### C-axis Drude plasma energy, density, Poisson's ratio and elastic constant C11 of crystals of space group P4/mmm that contain iridium

For 12 crystals of space group P4/mmm that contain iridium, I computed the c-axis Drude plasma energy, density, Poisson's ratio and elastic constant C11 with VASP 6.6.1 at the PBEsol level, and the results are collected in the following table.

```
crystal,c-axis Drude plasma energy (eV),density (g/cm³),Poisson's ratio,C11 (GPa)
TaAlIr2,6.9,17.0,0.2777,491.7
CuIr2W,6.1,18.9,0.2937,532.2
AgIr2W,5.9,18.6,0.3102,460.8
NiAgIr2,5.8,16.6,0.3372,380.9
In2Ir,5.6,11.7,0.3165,179.1
Al2Ir,5.4,8.1,0.2858,299.3
Co2NiIr,5.0,13.4,0.2728,366.2
TaCo2Ir,4.9,16.1,0.2672,462.2
Al3RhIr2,4.2,11.8,0.2853,373.1
AlCo2Ir,4.0,11.9,0.2842,466.3
NbCu2Ir,3.8,12.5,0.3898,293.9
NbAl2Ir,3.7,9.4,0.3266,292.5
```

Crystals with a higher c-axis Drude plasma energy mostly have a higher density as well. Al2Ir does not fit this tendency: its c-axis Drude plasma energy is higher than that of NbCu2Ir (5.4 eV against 3.8 eV), yet its density is lower (8.1 g/cm³ against 12.5 g/cm³). At 6.9 eV, the c-axis Drude plasma energy of TaAlIr2 is the highest in the set. The lowest c-axis Drude plasma energy belongs to NbAl2Ir, with 3.7 eV.